We calculated the band gap, maximum atomic spin moment, density and lattice parameter a of 7 crystals of space group Fm-3m that contain fluorine with PBE, using SIESTA. The results are collected in the table.

| crystal | band gap (eV) | max. spin moment of an atom (μB) | density (g/cm³) | a (Å) |
|---|---|---|---|---|
| Rb2TiAgF6 | 0.00 | 0.88 | 4.2 | 8.882 |
| Cs2TiAgF6 | 0.00 | 0.89 | 4.8 | 9.037 |
| Rb2KVF6 | 0.00 | 1.83 | 3.5 | 8.942 |
| Rb2CrF6 | 0.00 | 1.87 | 3.5 | 8.635 |
| ZrVF6 | 1.16 | 2.63 | 3.1 | 5.769 |
| Rb2MnF6 | 2.67 | 2.72 | 3.5 | 8.608 |
| K2CoAgF6 | 0.00 | 2.80 | 3.8 | 8.586 |

There is a tendency for the lattice parameter a to be smaller when the maximum atomic spin moment is larger. One exception is Cs2TiAgF6. Its maximum atomic spin moment is larger than that of Rb2TiAgF6 (0.89 μB against 0.88 μB), and still its lattice parameter a, at 9.037 Å, is larger than that of Rb2TiAgF6, at 8.882 Å. No crystal in the table exceeds the maximum atomic spin moment of K2CoAgF6, which is 2.80 μB, and none falls below that of Rb2TiAgF6, which is 0.88 μB.